## Results for point defects in crystals that contain phosphorus: defect formation energy and maximum atomic spin moment

Listed below are 6 point defects in crystals that contain phosphorus with their defect formation energy and maximum atomic spin moment. All values were calculated with PBEsol, using CP2K 2026.2.

| crystal | crystal structure | defect | defect formation energy (eV) | max. spin moment of an atom (μB) |
|---|---|---|---|---|
| GaAlP2 | R3m | P vacancy (next to 3 Al and 1 Ga), cell of 27 atoms | 3.91 | 0.4 |
| Al2AsP | R3m | Al vacancy (next to 3 As and 1 P), cell of 27 atoms | 3.93 | 0.5 |
| VPO5 | C2/m | P vacancy, cell of 27 atoms | 11.15 | 0.7 |
| LiFeP | P4/nmm | P vacancy, cell of 23 atoms | 3.88 | 1.8 |
| SrMn2P2 | P-3m1 | Mn vacancy, cell of 29 atoms | 1.55 | 2.5 |
| Cr5P4I4 | P3m1 | I-on-Cr antisite (site 3 of 3), cell of 26 atoms | 3.58 | 3.7 |

Crystals with a larger maximum atomic spin moment mostly have a lower defect formation energy. One exception: the P vacancy in VPO5 has a larger maximum atomic spin moment than the P vacancy in GaAlP2, 0.7 μB against 0.4 μB, but a higher defect formation energy, 11.15 eV against 3.91 eV. At the top of the range in defect formation energy stands the P vacancy in VPO5, with 11.15 eV. At the bottom stands the Mn vacancy in SrMn2P2, with 1.55 eV. The defects are neutral. Their energies are for atoms exchanged with the pure elements.